# Crystals that contain manganese: Debye temperature, elastic constant C11, elastic constant C44 and elastic constant C33

For 12 crystals that contain manganese, Debye temperature, elastic constant C11, elastic constant C44 and elastic constant C33 were calculated with SevenNet-l3i5 in SevenNet, and the table gives the results.

| crystal | structure | elastic Debye temperature (K) | C11 (GPa) | C44 (GPa) | C33 (GPa) |
|---|---|---|---|---|---|
| MgMn2Te3 | P-3m1 | 181.2 | 70.12 | 12.86 | 44 |
| MnCd4S5 | P3m1 | 206.6 | 74.03 | 12.44 | 86 |
| SrMnWO6 | P312 | 368.8 | 194.50 | 32.46 | 103 |
| SrMnTeO6 | P312 | 405.0 | 194.33 | 33.57 | 103 |
| Ba2MnCdO4 | P4/mmm | 297.0 | 117.72 | 21.13 | 112 |
| MnFeCo3Ni3 | P4mm | 449.1 | 182.91 | 125.90 | 180 |
| MnCdO2 | R-3m | 373.8 | 175.58 | 42.35 | 193 |
| Ti2MnIr | P4/mmm | 315.1 | 227.20 | 61.99 | 211 |
| Ti2MnRu | P4/mmm | 288.5 | 236.34 | 20.64 | 249 |
| MnCoNi3Pt3 | P-4m2 | 349.7 | 290.85 | 118.22 | 260 |
| VMn2 | P6_3/mmc | 479.8 | 379.40 | 70.64 | 337 |
| MnFeNi2 | P-6m2 | 469.7 | 294.28 | 53.00 | 512 |

At the ends of the elastic constant C44 range stand MnCd4S5, with 12.44 GPa, and MnFeCo3Ni3, with 125.90 GPa. Where the Debye temperature is higher, the elastic constant C44 is mostly higher too. An exception is SrMnTeO6. Its Debye temperature, 405.0 K, is higher than that of Ti2MnIr, 315.1 K, but its elastic constant C44, 33.57 GPa, is lower than the 61.99 GPa of Ti2MnIr. The elastic constant C44 averages 99.04 GPa among the 3 crystals that contain nickel and 34.23 GPa among the rest.